Below you'll find volume per atom, formation energy and density for 8 crystals of space group R3m. These are calculated values (r2SCAN, run in the unnamed plane-wave code).

```
crystal     volume per atom (Å³)  formation energy (eV/atom)  density (g/cm³)
Ti2Ta5SiC6                 11.73                     -0.7587            11.13
ZrMoSiN                    14.27                     -0.5831             6.67
AlGa7P6N2                  17.84                     -0.4242             4.24
GaB6P7                     12.73                     -0.3588             3.27
In3Au2Pd                   22.14                     -0.2737            10.56
Ga4BSb2As3                 23.00                     -0.1822             5.47
Si3Ge                      20.73                      0.0083             3.14
In2CS                      20.95                      0.0823             5.42
```

As a rule, a larger volume per atom goes along with a higher formation energy in this table, though it doesn't hold for every pair. It doesn't hold for In3Au2Pd and Si3Ge. With 22.14 Å³ against 20.73 Å³, In3Au2Pd has the larger volume per atom of the two, yet its formation energy (-0.2737 eV/atom) is lower than that of Si3Ge (0.0083 eV/atom). The highest formation energy here belongs to In2CS, at 0.0823 eV/atom. The lowest formation energy belongs to Ti2Ta5SiC6, at -0.7587 eV/atom.